Values of density and elastic constant C12 across crystals that contain yttrium

We ran MACE-MPA-0+D3(BJ) calculations in MACE 0.3.16 on 8 crystals that contain yttrium and collected their density and elastic constant C12 in the table below.

| crystal | structure | density (g/cm³) | C12 (GPa) |
|---|---|---|---|
| YInN2 | P-4m2 | 5.621 | 59 |
| LaYS3 | P3m1 | 4.394 | 70 |
| LiYO2 | I4_1/amd | 4.291 | 340 |
| YAl3O6 | R-3 | 3.992 | 115 |
| LaYScAlO6 | R3 | 5.587 | 133 |
| Lu2YGaO6 | P-6m2 | 7.502 | 142 |
| YScN2 | P-4m2 | 4.169 | 87 |
| Y2Sc2AlN5 | R-3m | 5.103 | 111 |

In this table, the elastic constant C12 and the density show no clear relation to each other. Of all the entries, Lu2YGaO6 has the highest density, at 7.502 g/cm³, and YAl3O6 has the lowest, at 3.992 g/cm³.

Not every crystal listed here need exist outside the calculation. Calculations of this kind do not show whether they can all be made, and some exist only on paper.